We calculated band gaps for 9 crystals of space group P-1 that contain oxygen with vdW-DF-C09, running SIESTA. The values follow. All calculations use structures relaxed with PBEsol. Unlike the other columns, mean atomic mass is taken from the formula, not calculated.

<table>
<tr><th>crystal</th><th>band gap (eV)</th><th>mean atomic mass (u)</th></tr>
<tr><td>LuV4AgO12</td><td>1.50</td><td>38</td></tr>
<tr><td>LuTa4AgO12</td><td>2.35</td><td>67</td></tr>
<tr><td>Ta2NiO6</td><td>0.84</td><td>57</td></tr>
<tr><td>V2NiO6</td><td>0.57</td><td>29</td></tr>
<tr><td>NiP2O6</td><td>0.71</td><td>24</td></tr>
<tr><td>LuNb4AgO12</td><td>2.28</td><td>47</td></tr>
<tr><td>Nb2NiO6</td><td>0.79</td><td>38</td></tr>
<tr><td>LuAgAs4O12</td><td>0.57</td><td>43</td></tr>
<tr><td>LiHC2O2</td><td>3.13</td><td>11</td></tr>
</table>

For V2NiO6 0.57 eV, Nb2NiO6 0.79 eV, Ta2NiO6 0.84 eV, which differ only in one element from the same group, the band gap rises steadily. Across these crystals, mean atomic mass and band gap appear unrelated.